The table below lists the volume per atom, density and density of states near the Fermi level of 14 crystals of two elements, calculated with LDA in CP2K.

| crystal | structure | volume per atom (Å³) | density (g/cm³) | DOS within 0.2 eV of the Fermi level (states/eV per atom) |
|---|---|---|---|---|
| CrP | Pnma | 11.48 | 6.003 | 0.792 |
| NiSb | P6_3/mmc | 20.07 | 7.464 | 0.704 |
| ZrAg | P4/nmm | 18.90 | 8.747 | 0.540 |
| CoP | Pnma | 10.87 | 6.867 | 0.516 |
| Al4Co | I4/m | 13.36 | 4.149 | 0.448 |
| Al2Ni | P2_1/m | 12.72 | 4.901 | 0.440 |
| MoP | WC type | 13.97 | 7.544 | 0.371 |
| ZrZn3 | I4/mmm | 15.40 | 7.744 | 0.350 |
| Cr2Te3 | R-3 | 22.78 | 7.095 | 0.329 |
| Al3Cu | C2/m | 14.25 | 4.209 | 0.325 |
| FeB4 | Pnnm | 6.86 | 4.794 | 0.314 |
| GaAg3 | P-3m1 | 16.18 | 10.089 | 0.272 |
| ZrH2 | I4/mmm | 8.71 | 5.924 | 0.185 |
| Ge3Pb | P3m1 | 25.43 | 6.939 | 0.115 |

Plotting the volume per atom against the density of states near the Fermi level for these entries gives no recognizable trend. For the 3 entries that contain phosphorus, the density of states near the Fermi level averages 0.560 states/eV per atom. For all other entries it averages 0.366 states/eV per atom. Compare Cr2Te3 and Al3Cu. Their densities of states near the Fermi level are close (0.329 states/eV per atom and 0.325 states/eV per atom), while their volumes per atom are not (22.78 Å³ and 14.25 Å³). Reading down the density of states near the Fermi level column, the highest value is that of CrP, 0.792 states/eV per atom, and the lowest value is that of Ge3Pb, 0.115 states/eV per atom.